This table holds the band gap, density and density of states near the Fermi level of 16 crystals that contain phosphorus, calculated with LDA in GPAW.

| crystal | structure | band gap (eV) | density (g/cm³) | DOS within 0.2 eV of the Fermi level (states/eV per atom) |
|---|---|---|---|---|
| AlP | rock salt | 0.000 | 3.06 | 0.33 |
| GaBAsP | P3m1 | 0.000 | 4.71 | 0.12 |
| Ga2PN | P3m1 | 0.000 | 4.94 | 0.09 |
| GaP | WC type | 0.000 | 4.96 | 0.40 |
| Ga3AsPN | P3m1 | 0.000 | 5.13 | 0.08 |
| NbP | P6_3/mmc | 0.000 | 5.56 | 0.49 |
| V2PC | P6_3/mmc | 0.000 | 5.67 | 0.45 |
| Cu3BiAs2P | P-6m2 | 0.000 | 5.90 | 0.69 |
| V6PN2 | P312 | 0.000 | 5.97 | 0.68 |
| GaInBiP | Pmm2 | 0.000 | 6.45 | 0.08 |
| VCo2MoP4 | P-6m2 | 0.000 | 6.53 | 0.44 |
| NbP | NiAs type | 0.000 | 6.75 | 0.40 |
| CaRh2P2 | I4/mmm | 0.000 | 6.79 | 0.56 |
| Nb2PC | P6_3/mmc | 0.000 | 7.28 | 0.31 |
| Nb2AsP | Imm2 | 0.000 | 7.56 | 0.17 |
| TaP | WC type | 0.000 | 11.56 | 0.16 |

Set side by side, the densities of states near the Fermi level and densities of these crystals show no clear pattern. Of all entries, TaP comes out with the highest density (11.56 g/cm³). The lowest density is that of AlP, at 3.06 g/cm³.